# Calculated bulk modulus, shear modulus, Fermi velocity and Poisson's ratio of crystals of two elements

This table gives bulk modulus, shear modulus, Fermi velocity and Poisson's ratio for 11 crystals of two elements. The values are not measured. They were calculated with LDA, using CP2K.

```
crystal     structure  bulk modulus (GPa)  shear modulus (GPa)  mean Fermi velocity (×10⁵ m/s)  Poisson's ratio
Cd2Ge    antifluorite                  62                11.28                           9.805             0.41
Al3Cu            C2/m                 104                41.05                          11.279             0.33
Al2Co    antifluorite                 131                54.93                           5.800             0.32
YS          rock salt                 114                52.07                           9.549             0.30
FeCo          WC type                 330               166.72                           2.646             0.28
Ca3Al           Fm-3m                  29                15.55                           3.791             0.27
La3Mg      Cu3Au type                  35                19.43                           4.001             0.27
ZrN         rock salt                 288               170.70                          10.641             0.25
VB          rock salt                 263               164.06                           4.546             0.24
MnTe        rock salt                  56                37.70                           5.552             0.23
VC          rock salt                 350               243.63                           4.908             0.22
```

When the crystals are compared by shear modulus, those with a higher shear modulus mostly also have a higher bulk modulus. Compare La3Mg and Cd2Ge. La3Mg has the higher shear modulus, 19.43 GPa against 11.28 GPa. Its bulk modulus, however, is lower: 35 GPa against 62 GPa. The shear modulus is highest for VC, at 243.63 GPa, and lowest for Cd2Ge, at 11.28 GPa. If we take the 3 crystals that contain aluminium, their average shear modulus is 37.18 GPa. The remaining crystals average 108.20 GPa.